For 14 crystals that contain caesium we ran PBE calculations in PySCF 2.15.1. The table shows the resulting minimum direct gaps. The mean atomic mass column is not computed by the method. It is fixed by the formula of each crystal.

```
crystal,structure,minimum direct gap (eV),mean atomic mass (u)
Cs2LiLaCl6,P4/mmm,3.45,62.4
Cs3Rb2KBr3Cl3,Cmm2,4.28,79.6
CsCaBr3,cubic perovskite,4.59,82.5
CsGeBr3,cubic perovskite,0.74,89.1
CsPbCl3,Amm2,2.27,89.3
CsPbCl3,I4/mcm,2.27,89.3
Cs2BrF,P4/mmm,4.39,91.2
Cs2BrCl,P4/mmm,4.47,95.3
CsSn2Br5,I4/mcm,2.57,96.2
CsBa2Br5,I4/mcm,4.45,100.9
CsBr,rock salt,4.22,106.4
Cs2TlBiBr6,Fm-3m,1.77,115.9
CsPbBr3,Pnma,3.02,116.0
CsAu,CsCl type,1.70,164.9
```

Knowing the mean atomic mass of one of these crystals tells you little about its minimum direct gap. Cs2BrCl and CsSn2Br5 have nearly the same mean atomic mass (95.3 u and 96.2 u), but their minimum direct gap differs clearly: 4.47 eV against 2.57 eV.